The table below lists Poisson's ratio, density of states near the Fermi level and Young's modulus for 6 crystals that contain barium, all calculated with LDA in SIESTA.

| crystal | Poisson's ratio | DOS within 0.2 eV of the Fermi level (states/eV per atom) | Young's modulus (GPa) |
|---|---|---|---|
| BaZrN2 (R-3m) | 0.238 | 0.19 | 249.15 |
| Ba2TaPO6 (P4/mmm) | 0.247 | 0.06 | 237.17 |
| BaMoO3 (cubic perovskite) | 0.276 | 0.36 | 291.53 |
| BaSrNb2O6 (P4/mmm) | 0.284 | 0.24 | 267.31 |
| BaWO3 (cubic perovskite) | 0.288 | 0.32 | 290.52 |
| BaNbO3 (cubic perovskite) | 0.276 | 0.23 | 272.48 |

There is a clear tendency in the table for a higher density of states near the Fermi level to come with a higher Young's modulus. The tendency does not hold for BaSrNb2O6 and BaNbO3. The density of states near the Fermi level is 0.24 states/eV per atom for BaSrNb2O6 and 0.23 states/eV per atom for BaNbO3, while the Young's modulus is 267.31 GPa and 272.48 GPa respectively, so the Young's modulus of BaSrNb2O6 is lower. Of all entries, BaMoO3 has the highest Young's modulus, at 291.53 GPa, and Ba2TaPO6 the lowest, at 237.17 GPa.